### Films with (001) faces that contain fluorine compared by electron affinity, ionisation energy and band gap

Calculations with PBEsol, run in VASP, provide the electron affinity, ionisation energy and band gap of the 10 films with (001) faces that contain fluorine in the table below.

```
crystal         crystal structure                     film  electron affinity (eV)  ionisation energy (eV)  band gap (eV)
Na2Li3F5(001)                   –  10 Å, Na at the surface                    0.66                     6.3            5.7
KSbF6(001)                  Fm-3m                    9.0 Å                    4.32                     9.7            5.4
Ba2Cl3F(001)                    –    9 Å, F at the surface                    1.23                     6.2            4.9
Mg2Zn3F10(001)                  –   8 Å, Mg at the surface                    2.96                     7.0            4.1
RbSO2F(001)                P2_1/m                   13.6 Å                    2.26                     6.3            4.0
PbF2(001)                P4_12_12                    6.0 Å                    2.08                     6.0            3.9
NaBiF6(001)                 Fm-3m                    8.6 Å                    6.96                    10.0            3.1
Zn3Cd2F10(001)                  –   8 Å, Cd at the surface                    3.74                     6.5            2.7
Li2PtF6(001)             P4_2/mnm                   13.7 Å                    4.61                     6.9            2.3
MnF2(001)                  rutile                    9.9 Å                    2.96                     4.3            1.3
```

When we move to crystals whose ionisation energy is higher, the electron affinity mostly becomes larger too. Compare Na2Li3F5(001) with MnF2(001): the ionisation energy is 6.3 eV for Na2Li3F5(001) and 4.3 eV for MnF2(001), while the electron affinity is 0.66 eV and 2.96 eV. So the crystal with the higher ionisation energy here has the smaller electron affinity. The electron affinity ranges from 0.66 eV for Na2Li3F5(001) to 6.96 eV for NaBiF6(001).